The table below lists the band gap, density, formation energy and lattice parameter a of 9 crystals of space group P4/mmm that contain chlorine, as calculated with LDA in VASP.

| crystal | band gap (eV) | density (g/cm³) | formation energy (eV/atom) | a (Å) |
|---|---|---|---|---|
| Rb2LiBiCl6 | 1.3 | 3.516 | -1.67 | 5.23 |
| CsPbBr2Cl | 1.2 | 4.792 | -1.55 | 5.80 |
| CsLiPb2Cl6 | 1.6 | 3.805 | -1.41 | 5.51 |
| RbLiPb2Cl6 | 1.5 | 3.575 | -1.37 | 5.50 |
| KLiPb2Cl6 | 1.4 | 3.347 | -1.34 | 5.50 |
| Na2AlTlCl6 | 0.0 | 2.849 | -1.31 | 5.32 |
| Na2AlAuCl6 | 0.0 | 3.333 | -1.31 | 4.87 |
| Na2CaH2Cl2 | 2.2 | 1.744 | -1.21 | 4.09 |
| Mg2SnPCl3 | 0.0 | 3.289 | -1.16 | 5.34 |

Within this table, the formation energy and the band gap show no clear relation to each other.